# Crystals of space group P4/mmm, computed bulk modulus and Debye temperature

Calculations with PBE in SIESTA gave bulk modulus and Debye temperature for 10 crystals of space group P4/mmm. The results are listed below.

```
crystal    bulk modulus (GPa)  elastic Debye temperature (K)
KNaH2                      17                         378.83
Li2IBr                     24                         233.00
La2MgZn                    41                         227.72
Mg4GeSn                    46                         351.14
Pb2SeS                     49                         209.37
Mg4SiGe                    53                         492.92
Sc2CN                     170                         758.63
FeNi                      199                         476.84
ScZrRu6C2                 248                         559.65
Hf2CN                     255                         552.68
```

Where the bulk modulus is higher, the Debye temperature is mostly higher too. Compare Pb2SeS and KNaH2. For Pb2SeS, the bulk modulus is 49 GPa, for KNaH2 it is 17 GPa. So the bulk modulus of Pb2SeS is higher. But the Debye temperature of Pb2SeS, 209.37 K, is lower than that of KNaH2, 378.83 K. The bulk modulus is highest for Hf2CN (255 GPa) and lowest for KNaH2 (17 GPa). For the 3 crystals that contain carbon, the bulk modulus averages 224 GPa. For the remaining crystals it averages 61 GPa.